**Crystals of space group P3m1 that contain selenium: formation energy and mean nearest-neighbour distance**

For 8 crystals of space group P3m1 that contain selenium, the formation energy and mean nearest-neighbour distance were calculated with PBE+D3(BJ) in VASP 6.6.1 and collected in the table below.

| crystal | formation energy (eV/atom) | mean nearest-neighbour distance (Å) |
|---|---|---|
| W2Mo2SeS7 | −0.924 | 2.4141 |
| Hf3SeS5 | −1.635 | 2.5502 |
| Pt4Te2Se5S | −0.375 | 2.5510 |
| TiSnTeSe3 | −0.620 | 2.6685 |
| Sb5AsTe3Se3 | −0.126 | 2.8952 |
| Nb4Se7S | −0.896 | 2.5710 |
| Nb2Sn2Se5S3 | −0.518 | 2.6117 |
| V2SeS3 | −0.903 | 2.3548 |

No crystal in the table exceeded Sb5AsTe3Se3 in formation energy, which came to −0.126 eV/atom, and none fell below Hf3SeS5, at −1.635 eV/atom. The crystals with the larger mean nearest-neighbour distance generally also had the higher formation energy. The tendency did not hold for Hf3SeS5 and V2SeS3. With a larger mean nearest-neighbour distance (2.5502 Å against 2.3548 Å), Hf3SeS5 nevertheless had the lower formation energy of the two (−1.635 eV/atom against −0.903 eV/atom). TiSnTeSe3 and Pt4Te2Se5S likewise did not follow the tendency: with 2.6685 Å against 2.5510 Å, TiSnTeSe3 had the larger mean nearest-neighbour distance, while its formation energy was lower, at −0.620 eV/atom against −0.375 eV/atom for Pt4Te2Se5S. Divided into the 3 crystals that contain tellurium and the remaining ones, the table gave mean values of formation energy of −0.374 eV/atom and −0.975 eV/atom. Hf3SeS5 and Pt4Te2Se5S had nearly the same mean nearest-neighbour distance, 2.5502 Å and 2.5510 Å, but clearly different values of formation energy, −1.635 eV/atom and −0.375 eV/atom.